### Minimum direct gap, effective electron mass and formation energy of crystals that contain barium

The entries in the table are the minimum direct gap, effective electron mass and formation energy of 9 crystals that contain barium, computed with r2SCAN in the unnamed plane-wave code.

```
crystal	minimum direct gap (eV)	electron mass (mₑ)	formation energy (eV/atom)
Ba4CdO5 (I4/m)	2.67	0.420	-2.3966
BaSrCu2S2F2 (P4mm)	2.02	0.517	-2.3002
BaBe3O4 (P-62c)	4.87	0.522	-2.9453
BaSc2HfO6 (R32)	3.45	0.544	-3.4573
Ba3Zr2TiO9 (P-3m1)	3.21	0.689	-3.5341
Ba3MoO6 (C2/m)	2.76	0.879	-2.7852
Ba3SrNb2O9 (P-3m1)	3.51	0.911	-3.1793
Ba2TaBiO6 (Pmm2)	2.66	1.087	-2.6426
Ba3Lu2O6 (I4/mmm)	2.88	1.134	-3.2773
```

As a rule, though not always, a crystal with a higher formation energy has a smaller minimum direct gap. BaBe3O4 and Ba3Zr2TiO9 show that the rule can fail. The formation energy is higher for BaBe3O4 (-2.9453 eV/atom) than for Ba3Zr2TiO9 (-3.5341 eV/atom), whereas the minimum direct gap is larger for BaBe3O4 (4.87 eV) than for Ba3Zr2TiO9 (3.21 eV). Of the crystals listed, BaSrCu2S2F2 has the highest formation energy, -2.3002 eV/atom, and Ba3Zr2TiO9 the lowest, -3.5341 eV/atom. Not all of these crystals are necessarily possible to make, and calculations like these do not settle the matter. Some of them exist only on paper.